Calculated values of mean nearest-neighbour distance, effective electron mass and density for crystals of space group Cm

The table below lists 15 crystals of space group Cm together with their mean nearest-neighbour distance, effective electron mass and density, all of which were calculated with PBE in the unnamed code.

```json
[
  {"crystal": "Ag4GeCS6", "mean nearest-neighbour distance (Å)": 2.1338, "electron mass (mₑ)": 0.519, "density (g/cm³)": 4.04},
  {"crystal": "Y2Al3BN6", "mean nearest-neighbour distance (Å)": 1.8403, "electron mass (mₑ)": 0.469, "density (g/cm³)": 3.93},
  {"crystal": "Na4SiGeSO5", "mean nearest-neighbour distance (Å)": 1.9299, "electron mass (mₑ)": 0.446, "density (g/cm³)": 2.66},
  {"crystal": "ZnSiO3", "mean nearest-neighbour distance (Å)": 1.7510, "electron mass (mₑ)": 0.323, "density (g/cm³)": 4.26},
  {"crystal": "Zn3CdHgPbSe6", "mean nearest-neighbour distance (Å)": 2.5602, "electron mass (mₑ)": 0.292, "density (g/cm³)": 6.08},
  {"crystal": "Zn2SiSnO6", "mean nearest-neighbour distance (Å)": 1.8860, "electron mass (mₑ)": 0.290, "density (g/cm³)": 5.00},
  {"crystal": "Mg2ZnCdO4", "mean nearest-neighbour distance (Å)": 2.0160, "electron mass (mₑ)": 0.239, "density (g/cm³)": 4.53},
  {"crystal": "MgZn3O4", "mean nearest-neighbour distance (Å)": 1.9923, "electron mass (mₑ)": 0.208, "density (g/cm³)": 4.80},
  {"crystal": "CaZn4CdO6", "mean nearest-neighbour distance (Å)": 2.0251, "electron mass (mₑ)": 0.184, "density (g/cm³)": 5.09},
  {"crystal": "GePb3TeSe3", "mean nearest-neighbour distance (Å)": 2.8405, "electron mass (mₑ)": 0.153, "density (g/cm³)": 7.10},
  {"crystal": "Al6Sb3AsP2", "mean nearest-neighbour distance (Å)": 2.4829, "electron mass (mₑ)": 0.127, "density (g/cm³)": 3.57},
  {"crystal": "Zn4Te2SeS", "mean nearest-neighbour distance (Å)": 2.4792, "electron mass (mₑ)": 0.098, "density (g/cm³)": 5.12},
  {"crystal": "Al3Ga3As4P2", "mean nearest-neighbour distance (Å)": 2.4185, "electron mass (mₑ)": 0.096, "density (g/cm³)": 3.98},
  {"crystal": "Mg3ZnCd2Hg2Se8", "mean nearest-neighbour distance (Å)": 2.5852, "electron mass (mₑ)": 0.090, "density (g/cm³)": 5.17},
  {"crystal": "Cd10Te8SeS", "mean nearest-neighbour distance (Å)": 2.7837, "electron mass (mₑ)": 0.049, "density (g/cm³)": 5.43}
]
```

If we order the crystals by mean nearest-neighbour distance, we see that those with a larger mean nearest-neighbour distance mostly have a smaller effective electron mass, though not in every case. Compare Ag4GeCS6 with Zn2SiSnO6: Ag4GeCS6 has the larger mean nearest-neighbour distance, 2.1338 Å against 1.8860 Å, while its effective electron mass of 0.519 mₑ is larger than the 0.290 mₑ of Zn2SiSnO6. Ag4GeCS6 stands out with an effective electron mass of 0.519 mₑ, the largest in the table, while the effective electron mass of Cd10Te8SeS, at 0.049 mₑ, is the smallest. Although Zn3CdHgPbSe6 and Mg3ZnCd2Hg2Se8 hardly differ in mean nearest-neighbour distance (2.5602 Å and 2.5852 Å), they are clearly apart in effective electron mass, the values being 0.292 mₑ for Zn3CdHgPbSe6 and 0.090 mₑ for Mg3ZnCd2Hg2Se8.

Calculations like these leave open whether every crystal listed here can be made. Some of them exist only on paper.